Crystals that contain indium and their density, minimum optical phonon frequency and maximum zone-centre phonon frequency without LO shift

The table lists the density, minimum optical phonon frequency and maximum zone-centre phonon frequency without LO shift of 19 crystals that contain indium, as calculated with MACE-MPA-0+D3(BJ) in MACE. Unlike the other columns, the mean atomic mass is derived directly from the formula rather than calculated.

```
crystal     structure  density (g/cm³)  mean atomic mass (u)  min. optical phonon at Γ (cm⁻¹)  max. phonon at Γ, no LO shift (cm⁻¹)
Sc2GaInO6          R3             5.33                  37.0                           156.48                                630.97
Al2GaInN4       P-42m             5.17                  36.8                           152.33                                686.16
YInN2        I4_1/amd             7.07                  57.9                           113.12                                461.76
AlGa3In2N6         Cm             6.10                  45.8                            86.57                                704.53
GaInO3       P6_3/mmc             6.54                  46.5                            82.00                                632.29
Al3InO6            Cm             4.46                  29.2                            81.06                                866.02
AlInAs2         P-4m2             4.75                  72.9                            75.49                                337.63
HfIn2GeO7          Cm             6.24                  53.9                            73.50                                882.11
GaInAsP          Pmm2             4.96                  72.6                            68.21                                321.62
Al4InSb4P         I-4             4.46                  74.1                            67.43                                377.14
In2AsP          P-4m2             5.11                  83.9                            61.74                                300.86
Al2In3As5          Cm             4.93                  77.3                            49.28                                349.68
Al2InSb3         P3m1             4.82                  89.0                            36.34                                303.42
Hf2In2O7         C2/m             6.91                  63.5                            35.68                                840.53
InTe              R3m             5.71                 121.2                            34.73                                196.07
InAgI2Br2        P2/m             5.60                 106.0                            31.55                                185.51
GaInSeS          P3m1             4.74                  73.9                            20.00                                301.19
InAuI4           C2/m             6.58                 136.6                           −30.32                                140.48
Ca2InSbO6      P4/mmm             5.09                  41.3                          −132.07                                789.17
```

A higher maximum zone-centre phonon frequency without LO shift is in general accompanied by a lower mean atomic mass. An exception is formed by HfIn2GeO7 and Al2GaInN4: HfIn2GeO7 has the higher maximum zone-centre phonon frequency without LO shift (882.11 cm⁻¹ against 686.16 cm⁻¹), yet its mean atomic mass is higher (53.9 u against 36.8 u). Among the crystals listed, HfIn2GeO7 has the highest maximum zone-centre phonon frequency without LO shift, at 882.11 cm⁻¹, and InAuI4 the lowest, at 140.48 cm⁻¹. By convention, imaginary phonon frequencies are given as negative numbers in the table. A structure with such frequencies is not stable in the form considered.